## The volume per atom and density of crystals that contain aluminium

None of the numbers below were measured. The volume per atom and density of these 9 crystals that contain aluminium were calculated with WC in SIESTA.

```
crystal            volume per atom (Å³)  density (g/cm³)
Al4SbAs2P (P-42m)                24.104              3.5
Al2GaAs3 (P3m1)                  23.263              4.1
Al4CdNi (R-3m)                   17.758              4.3
Ti3Al (P6_3/mmc)                 16.208              4.4
AlGa2 (fluorite)                 19.613              4.7
AlInO3 (P6_3/mmc)                11.093              5.7
Ti2AlMo (P4/mmm)                 15.871              5.7
AlAgO2 (P6_3/mmc)                11.103              6.2
AlFe2Co3 (P-3m1)                 11.254              7.8
```

No crystal in the table exceeds the density of AlFe2Co3, at 7.8 g/cm³, and none falls below that of Al4SbAs2P, at 3.5 g/cm³. The volume per atom generally moves against the density. Crystals with a higher density mostly show a smaller volume per atom, even if not all of them do. Not every crystal fits. AlFe2Co3 has a density of 7.8 g/cm³ and AlInO3 one of 5.7 g/cm³, so the density of AlFe2Co3 is higher. Yet the volume per atom of AlFe2Co3 is larger: 11.254 Å³ against 11.093 Å³. At first glance AlFe2Co3 should be the less dense crystal, since its volume per atom is larger than that of AlInO3. But its atoms are heavier on average: 53 u compared with 38 u. Because density is mean atomic mass over volume per atom, that difference in mass is what puts AlFe2Co3 ahead.